**Films that contain aluminium: calculated work function and surface energy**

Gathered in the table are 11 films that contain aluminium, together with their work function and surface energy as calculated with GPAW using PBE.

| crystal | crystal structure | film | work function (eV) | surface energy (J/m²) |
|---|---|---|---|---|
| Al3CuPt(11-20) | P3m1 | 6.4 Å | 4.6 | 1.19 |
| Al2CoNi(100) | P2_1 | 13.8 Å | 4.6 | 1.79 |
| Al3Ir(11-20) | P6_3/mmc | 10.7 Å | 4.5 | 1.21 |
| Al5Ni(100) | Cmmm | 5.9 Å | 4.5 | 1.08 |
| Al2Cu(110) | antifluorite | 4.1 Å | 4.5 | 1.20 |
| AlNiCu(11-20) | P3m1 | 6.7 Å | 4.4 | 1.45 |
| TiAl2(010) | Cmmm | 18.2 Å | 4.2 | 1.56 |
| Al2CuAg2(001) | Immm | 20.4 Å | 4.2 | 1.21 |
| Al12Mo(001) | Im-3 | 7.6 Å | 4.1 | 1.12 |
| LiAl3(111) | Cu3Au type | 16.3 Å | 3.9 | 0.80 |
| YAlNi(10-10) | P-62m | 12.1 Å | 3.0 | 1.48 |

- LiAl3(111) has the lowest surface energy in the table, 0.80 J/m², whereas that of Al2CoNi(100), 1.79 J/m², is the highest.
- No consistent connection between the work function and the surface energy emerges from these data.
- The 4 crystals that contain nickel have a mean surface energy of 1.45 J/m², compared with 1.18 J/m² for the remainder.